## Volume per atom and Debye temperature across a set of crystals that contain oxygen

Here we look at 9 crystals that contain oxygen. For each one, the table gives the volume per atom and Debye temperature, calculated with SevenNet-l3i5 using SevenNet 0.13.0.

| crystal | volume per atom (Å³) | elastic Debye temperature (K) |
|---|---|---|
| ScAl3Ga4O12 (R3) | 9.78 | 664.17 |
| MgGa2O4 (spinel) | 10.79 | 564.98 |
| Mg3ZnGe4O12 (C2) | 11.38 | 533.37 |
| ScAlIn2O6 (R3) | 11.68 | 529.63 |
| HfZn4SnO8 (P2/m) | 12.10 | 423.68 |
| AlInCu2O4 (P2/m) | 12.14 | 442.78 |
| GaInAg2O4 (P2/m) | 13.98 | 305.00 |
| Ca2In2O5 (C2/c) | 14.19 | 406.30 |
| LaYSi2O7 (C2/c) | 14.22 | 446.58 |

Among these crystals, the Debye temperature is highest for ScAl3Ga4O12, where it reaches 664.17 K. It is lowest for GaInAg2O4, at 305.00 K. As a rule, crystals with a larger volume per atom have a lower Debye temperature, though the rule does not hold in every case.

We can see an exception when we compare LaYSi2O7 with HfZn4SnO8. LaYSi2O7 has the larger volume per atom (14.22 Å³ against 12.10 Å³), and yet its Debye temperature of 446.58 K is higher than the 423.68 K of HfZn4SnO8. If we pick out the 4 crystals that contain indium, their mean Debye temperature comes to 420.93 K. The others have a mean Debye temperature of 526.56 K.